### Crystals that contain potassium compared by band gaps

HSE06@PBE calculations in GPAW gave the band gaps listed here for 14 crystals that contain potassium. The crystal structures were relaxed beforehand with PBEsol. The column of mean atomic mass is taken from the formula alone.

```
crystal            structure  band gap (eV)  mean atomic mass (u)
KHf2BiO6                Pmm2          4.909                 70.11
K2Se3                 Cmc2_1          1.292                 63.02
RbKBrF                  Pmmm          5.817                 55.87
KNa2Sb               Heusler          1.448                 51.71
K2Be2SbAs              P-6m2          1.155                 48.82
KCdF3       cubic perovskite          4.988                 41.70
K3Na3Sb2O8                P2          3.746                 34.86
KBrO3                    R3m          4.862                 33.40
K2PdF6                 Fm-3m          4.415                 33.18
KMgP                  P4/nmm          2.587                 31.46
K2O             antifluorite          3.346                 31.40
KNbF6               P4_2/mcm          8.217                 30.75
KNO3                     R3m          5.173                 20.22
KMgH3       cubic perovskite          3.633                 13.29
```

The band gap is largest for KNbF6, at 8.217 eV, and smallest for K2Be2SbAs, at 1.155 eV. In this table, band gap and mean atomic mass show no clear relation. The 4 crystals that contain fluorine have a mean band gap of 5.859 eV, the others one of 3.215 eV. KHf2BiO6 and KCdF3 almost match in band gap (4.909 eV against 4.988 eV). Their mean atomic masses, 70.11 u and 41.70 u, do not.